We consider 14 crystals of the Cu3Au type. Their density and volume per atom were computed in UPET at the PET-OMAD-S level and are listed below. The mean atomic mass depends only on the formula. It is therefore not an outcome of the calculations.

```
crystal  density (g/cm³)  mean atomic mass (u)  volume per atom (Å³)
Ca3La               2.73                    65                39.446
Li3La               2.43                    40                27.246
Zr3Ti               6.39                    80                20.875
Zr3Al               6.16                    75                20.259
Nb3Sn               9.04                    99                18.243
ZrTi3               5.40                    59                18.051
InAu3              16.33                   176                17.942
Ta3Hg              17.36                   186                17.778
InAg3              10.25                   110                17.755
NbW3               16.21                   161                16.499
HgPt3              20.39                   196                15.997
NiAu3              17.59                   162                15.329
Ga3Rh               8.88                    78                14.589
InCu3               9.30                    76                13.640
```

The volume per atom reaches its maximum for Ca3La and its minimum for InCu3. The two values are 39.446 Å³ and 13.640 Å³. Crystals with a higher density tend to have a smaller volume per atom. The rule is not strict.

InAu3 is an exception. Its density is higher than that of Ga3Rh (16.33 g/cm³ against 8.88 g/cm³). Yet its volume per atom, 17.942 Å³, is larger than that of Ga3Rh, 14.589 Å³. The atoms of InAu3 take up more room than those of Ga3Rh. Even so, InAu3 is denser. Its atoms are heavier on average, with 176 u against 78 u. This fully accounts for the difference.